Density and volume per atom across crystals of space group P6_3/mmc

Below are 10 crystals of space group P6_3/mmc. For each, density and volume per atom were computed with r2SCAN in VASP 6.6.1.

```json
[
  {"crystal": "KF", "density (g/cm³)": 2.1, "volume per atom (Å³)": 22.9},
  {"crystal": "Si2S", "density (g/cm³)": 3.1, "volume per atom (Å³)": 15.9},
  {"crystal": "AlAs", "density (g/cm³)": 3.9, "volume per atom (Å³)": 22.0},
  {"crystal": "LiF", "density (g/cm³)": 2.3, "volume per atom (Å³)": 9.2},
  {"crystal": "LiCl", "density (g/cm³)": 1.8, "volume per atom (Å³)": 19.4},
  {"crystal": "InP", "density (g/cm³)": 4.8, "volume per atom (Å³)": 25.0},
  {"crystal": "KI", "density (g/cm³)": 2.5, "volume per atom (Å³)": 55.6},
  {"crystal": "CsH", "density (g/cm³)": 2.8, "volume per atom (Å³)": 39.2},
  {"crystal": "NaF", "density (g/cm³)": 2.4, "volume per atom (Å³)": 14.5},
  {"crystal": "Ta3Se", "density (g/cm³)": 14.8, "volume per atom (Å³)": 17.5}
]
```

The largest volume per atom belongs to KI (55.6 Å³), and the smallest volume per atom to LiF (9.2 Å³). No clear link between volume per atom and density appears here. To find the density, take the mean atomic mass in u, divide by the volume per atom in Å³, and multiply by 1.6605. The unit is then g/cm³. The mean volume per atom is 15.5 Å³ for the 3 crystals that contain fluorine, and 27.8 Å³ for the rest. Going down a group gives LiF 9.2 Å³, NaF 14.5 Å³, KF 22.9 Å³. The volume per atom goes up every time.